The table below lists the minimum direct gaps of 7 crystals that contain tin, calculated at the WC level with SIESTA 5.4.2. The crystal structures used in these calculations had previously been relaxed at the PBE level. Unlike the other columns, the mean atomic mass was obtained from the formula rather than from the calculations.

```
crystal,structure,mean atomic mass (u),minimum direct gap (eV)
SnPb4Se5,I4/mmm,134,0.158
Ba2SrSn3O9,P-3m1,57,0.389
SnO2,P4_2/nmc,50,0.623
ZnSnO3,R-3,46,1.344
CaSnO3,cubic perovskite,41,1.917
SrSc2SnO6,R32,39,1.361
Ca2TiSnO6,Pmm2,34,3.016
```

Among the crystals in the table, Ca2TiSnO6 has the largest minimum direct gap (3.016 eV), whereas SnPb4Se5 has the smallest (0.158 eV). In general, a higher mean atomic mass goes along with a smaller minimum direct gap in this set. For CaSnO3 and SrSc2SnO6 the tendency does not hold. With 41 u, the mean atomic mass of CaSnO3 is higher than the 39 u of SrSc2SnO6, yet its minimum direct gap, 1.917 eV, is larger than 1.361 eV.